Calculated minimum direct gap, ionisation energy, electron affinity and mean nearest-neighbour distance of films that contain germanium

The table below lists the minimum direct gap, ionisation energy, electron affinity and mean nearest-neighbour distance of 10 films that contain germanium, all calculated at the PBEsol level with Quantum ESPRESSO.

<table>
<tr><th>crystal</th><th>crystal structure</th><th>film</th><th>minimum direct gap (eV)</th><th>ionisation energy (eV)</th><th>electron affinity (eV)</th><th>mean nearest-neighbour distance (Å)</th></tr>
<tr><td>GeSnO4(001)</td><td>P2_1/c</td><td>4.9 Å</td><td>1.22</td><td>7.4</td><td>6.302</td><td>1.850</td></tr>
<tr><td>GeO2(100)</td><td>–</td><td>11 Å, O at the surface</td><td>2.07</td><td>8.3</td><td>6.256</td><td>1.858</td></tr>
<tr><td>ZnGeO3(11-20)</td><td>R3c</td><td>5.0 Å</td><td>1.30</td><td>6.5</td><td>5.206</td><td>1.869</td></tr>
<tr><td>SiGeO4(010)</td><td>Pc</td><td>21.2 Å</td><td>2.93</td><td>8.0</td><td>5.060</td><td>1.653</td></tr>
<tr><td>ZnGeN2(100)</td><td>Pna2_1</td><td>8.2 Å</td><td>1.25</td><td>5.6</td><td>4.394</td><td>1.834</td></tr>
<tr><td>Sc2GeTe3Se(100)</td><td>Imm2</td><td>11.4 Å</td><td>0.78</td><td>4.7</td><td>4.348</td><td>2.676</td></tr>
<tr><td>SiGeN2O(010)</td><td>Cc</td><td>8.5 Å</td><td>2.40</td><td>6.6</td><td>4.245</td><td>1.685</td></tr>
<tr><td>Ag2GeS3(010)</td><td>Cmc2_1</td><td>3.5 Å</td><td>1.46</td><td>5.3</td><td>3.887</td><td>2.241</td></tr>
<tr><td>Li2GeO3(100)</td><td>Cmc2_1</td><td>14.4 Å</td><td>3.77</td><td>6.2</td><td>2.505</td><td>1.800</td></tr>
<tr><td>Mg2Ge3O8(100)</td><td>C2/m</td><td>9.7 Å</td><td>3.54</td><td>5.5</td><td>2.257</td><td>1.889</td></tr>
</table>

The mean nearest-neighbour distance ranges from 1.653 Å for SiGeO4(010) to 2.676 Å for Sc2GeTe3Se(100). A higher ionisation energy tends to go with a smaller mean nearest-neighbour distance in this table. Compare GeO2(100) with SiGeN2O(010). With 8.3 eV against 6.6 eV, GeO2(100) has a higher ionisation energy, yet its mean nearest-neighbour distance of 1.858 Å is larger than the 1.685 Å of SiGeN2O(010).